The following table holds calculated volume per atom, density and formation energy for 16 crystals of space group Immm. The calculations used MACE-MPA-0 and were run in MACE 0.3.16. Unlike the other columns, the mean atomic mass is taken from the formula, not from the calculations.

```
crystal    volume per atom (Å³)  density (g/cm³)  formation energy (eV/atom)  mean atomic mass (u)
Ca3Zn4As4                  21.2              4.9                       −0.60                 61.95
V3GeS8                     18.0              3.7                       −0.54                 40.16
Pt2Ir                      15.1             21.3                        0.08                194.13
Sr2CuO3                    14.9              5.3                       −2.22                 47.80
Pd3Ir2                     14.8             15.8                        0.15                140.74
TaNbO5                     14.3              5.9                       −2.88                 50.55
IrRu2                      14.2             15.4                        0.02                131.45
WMo2Si6                    13.6              7.4                       −0.46                 60.47
Zr3HfO8                    13.2              6.1                       −3.54                 48.35
Ca2CuO3                    12.9              4.1                       −2.31                 31.95
Y2Sc5N7                    12.5              4.7                       −1.85                 35.76
Zr3SiO8                    11.9              5.0                       −3.19                 35.81
Zr2TiN3                    11.5              6.6                       −1.70                 45.39
Ti3GeO8                    10.4              4.6                       −2.82                 28.69
Mg3Cu2O5                    9.7              4.8                       −1.87                 28.00
ZrSi3O8                     9.3              4.5                       −2.79                 25.29
```

The mean atomic mass and the density mostly rise together: crystals with a higher mean atomic mass usually show a higher density. Ca3Zn4As4 and Zr2TiN3 go against this tendency: Ca3Zn4As4 has the higher mean atomic mass of the two (61.95 u against 45.39 u), yet its density, 4.9 g/cm³, is lower than that of Zr2TiN3, 6.6 g/cm³. That Ca3Zn4As4 is less dense than Zr2TiN3 although its atoms are heavier is explained by the space they occupy. Each atom of Ca3Zn4As4 takes 21.2 Å³, each atom of Zr2TiN3 only 11.5 Å³. Among the crystals, 3 contain iridium. Their densities average 17.5 g/cm³, those of the others 5.2 g/cm³. Of the crystals in the table, Pt2Ir has the highest density, 21.3 g/cm³, and V3GeS8 the lowest density, 3.7 g/cm³.